Density and band gap of crystals that contain selenium: calculated values

For 11 crystals that contain selenium, the density and band gap given here were obtained from calculations with r2SCAN, performed in GPAW.

| crystal | density (g/cm³) | band gap (eV) |
|---|---|---|
| AuBiSe2 (R-3m) | 9.6 | 0.0 |
| TaSe4 (P4/mcc) | 7.2 | 0.0 |
| PdSe2 (Pa-3) | 7.2 | 0.0 |
| ZnHgSe2 (P-4m2) | 6.8 | 0.4 |
| CdHgTeSe (Pmm2) | 6.7 | 0.2 |
| Ge2Sb2Te4Se (Cm) | 5.8 | 0.3 |
| Ge6Te2Se3S (C2/m) | 5.7 | 0.0 |
| In3AgSbAsSe2 (Pmm2) | 5.6 | 0.0 |
| MnGaSe2I (P2/m) | 5.0 | 0.7 |
| Cd4SeS3 (P-43m) | 5.0 | 1.3 |
| Cs4SeS (R-3m) | 3.7 | 2.2 |

The values of the density span the interval between 3.7 g/cm³, found for Cs4SeS, and 9.6 g/cm³, found for AuBiSe2. As a rule, though with some deviations, the crystals whose band gap is larger are those whose density is lower. One deviation concerns ZnHgSe2 and In3AgSbAsSe2. The band gap is larger for ZnHgSe2, at 0.4 eV against 0.0 eV, but the density of ZnHgSe2, 6.8 g/cm³, is higher than that of In3AgSbAsSe2, 5.6 g/cm³. In the comparison of CdHgTeSe with Ge6Te2Se3S, the expected relation is again not observed: CdHgTeSe shows the larger band gap (0.2 eV versus 0.0 eV), and yet its density of 6.7 g/cm³ is higher than the value of 5.7 g/cm³ for Ge6Te2Se3S. On average, the density is 4.8 g/cm³ for the 3 crystals that contain sulfur and 6.7 g/cm³ for the others.

It should be recognized that such calculations cannot determine whether every crystal listed can actually be prepared. Several are known only from theory.